Computed substitution energy and distance to the site's neighbours for point defects in crystals that contain molybdenum

Calculations with r2SCAN+D3(BJ) in VASP 6.6.1 have now been completed for 6 point defects in crystals that contain molybdenum, and the table presents the resulting substitution energy and distance to the site's neighbours.

\begin{tabular}{lrrrr}
\hline
crystal & crystal structure & defect & substitution energy (eV) & mean distance to neighbours (Å) \\
\hline
W3MoS8 & P-6m2 & Sb-doped, cell of 36 atoms & 3.0 & 2.77 \\
WMo3Te8 & Pm & Sb-doped, cell of 24 atoms & 0.9 & 2.74 \\
Mo4Se5S3 & P3m1 & Sc-doped, cell of 36 atoms & -0.3 & 2.59 \\
WMoSe2S2 & P3m1 & As-doped, cell of 24 atoms & 1.5 & 2.53 \\
ZrMoS4 & R3m & Hf-doped, cell of 24 atoms & -0.1 & 2.51 \\
TaMo3S8 & P-6m2 & P-doped, cell of 36 atoms & 2.3 & 2.44 \\
\hline
\end{tabular}

At the upper end of the range, Sb-doped W3MoS8 reaches a distance to the site's neighbours of 2.77 Å. At the lower end stands P-doped TaMo3S8, with 2.44 Å. The values of distance to the site's neighbours and substitution energy do not appear to be related in any systematic way here.

The defect energies are stated for neutral defects, with atoms exchanged with the pure elements.